All entries are calculated values: the band gap and volume per atom of 16 crystals of three elements, computed with PBE+D3 using VASP.

| crystal | structure | band gap (eV) | volume per atom (Å³) |
|---|---|---|---|
| InBP2 | R3m | 0.0 | 18.165 |
| Al3InN4 | Pm-3m | 1.9 | 9.660 |
| CdSnAs2 | I-42d | 0.0 | 28.413 |
| Sr2CdP2 | Ibam | 1.0 | 26.855 |
| AlInAs2 | R3m | 0.5 | 25.854 |
| LiAsSe2 | P4/mmm | 0.0 | 19.588 |
| Ga3InAs4 | P-43m | 0.0 | 24.632 |
| InAlN2 | P4/mmm | 1.2 | 10.824 |
| K2SeBr6 | Fm-3m | 1.6 | 32.339 |
| Al2AsP | R3m | 1.3 | 21.790 |
| CaHgBi | half-Heusler | 0.0 | 31.024 |
| Li2Mg3Au | P-3m1 | 0.0 | 17.762 |
| Ga2AsP | R3m | 0.9 | 21.800 |
| Cd3Cl4F2 | I4/mmm | 2.5 | 27.867 |
| B2SbP | R3m | 0.4 | 14.762 |
| Ga3SbAs2 | I-4m2 | 0.0 | 25.218 |

Neither a rising nor a falling trend of the volume per atom with the band gap can be identified in these data.